Calculated maximum zone-centre phonon frequency without LO shift, band gap and mean nearest-neighbour distance for crystals of space group Immm that contain oxygen

Calculated here with PBE in VASP: maximum zone-centre phonon frequency without LO shift, band gap and mean nearest-neighbour distance of 8 crystals of space group Immm that contain oxygen, one row per crystal. For reference, the mean atomic mass is read off the formula rather than calculated.

| crystal | max. phonon at Γ, no LO shift (cm⁻¹) | mean atomic mass (u) | band gap (eV) | mean nearest-neighbour distance (Å) |
|---|---|---|---|---|
| TiSi3O8 | 892.27 | 21.7 | 1.73 | 1.7975 |
| NaO | 820.02 | 19.5 | 1.86 | 1.9567 |
| Zr3GeO8 | 763.66 | 39.5 | 2.08 | 2.0032 |
| TiSn3O8 | 717.40 | 44.3 | 1.68 | 2.0244 |
| ZrHf3O8 | 769.98 | 62.9 | 3.72 | 2.0962 |
| Mg3Sn2O5 | 553.60 | 39.0 | 0.00 | 2.0985 |
| Hf2GeO6 | 658.29 | 58.4 | 0.80 | 2.1377 |
| Ag2PdO2 | 449.56 | 70.8 | 0.00 | 2.1500 |

Set side by side, maximum zone-centre phonon frequency without LO shift and band gap mostly move in the same direction, a higher maximum zone-centre phonon frequency without LO shift going with a larger band gap. An exception is TiSi3O8 against Zr3GeO8. Its maximum zone-centre phonon frequency without LO shift is higher (892.27 cm⁻¹ against 763.66 cm⁻¹), yet its band gap is smaller (1.73 eV against 2.08 eV). The maximum zone-centre phonon frequency without LO shift of Zr3GeO8 is 763.66 cm⁻¹, close to the 769.98 cm⁻¹ of ZrHf3O8, yet the band gap is 2.08 eV for one and 3.72 eV for the other. Band gaps calculated with PBE are usually smaller than measured ones.